Films with (001) faces: ionisation energy and band gap

15 films with (001) faces listed. Their ionisation energy and band gap were calculated with rSCAN, run in VASP 6.6.1. Note on geometry. Relaxed earlier with r2SCAN, a different method.

```
crystal       crystal structure                     film  ionisation energy (eV)  band gap (eV)
LiScO2(001)            P4_12_12                    4.9 Å                   5.130            3.6
CsI(001)                      –  12 Å, Cs at the surface                   5.708            4.4
CsAg2I3(001)                  –  12 Å, Ag at the surface                   6.723            1.2
KHgSe(001)                 C2/m                   21.7 Å                   3.472            1.0
InCl(001)                  Cmcm                    9.0 Å                   5.453            2.1
SrH2(001)                  Pnma                    7.2 Å                   4.741            3.5
BaWO4(001)               I4_1/a                   12.5 Å                   7.277            5.0
MgO(001)              rock salt                    8.4 Å                   5.539            4.2
CdCl2(001)                 Pnnm                    7.8 Å                   8.139            3.4
AgReO4(001)              I4_1/a                   11.6 Å                   7.425            2.2
NaH(001)              rock salt                   12.0 Å                   4.464            3.7
GeO2(001)              P4_12_12                    7.2 Å                   8.380            2.8
SnO2(001)                  Pbcn                   10.5 Å                   7.606            1.1
Li4HN(001)               I4_1/a                   12.3 Å                   2.539            1.2
CaCl2(001)                 Pnnm                   10.3 Å                   7.129            5.7
```

Ionisation energy runs from 2.539 eV for Li4HN(001) up to 8.380 eV for GeO2(001). Band gap shows no clear dependence on ionisation energy in these rows. Split the table. The 3 crystals that contain hydrogen have a mean ionisation energy of 3.915 eV. The remaining ones have 6.498 eV.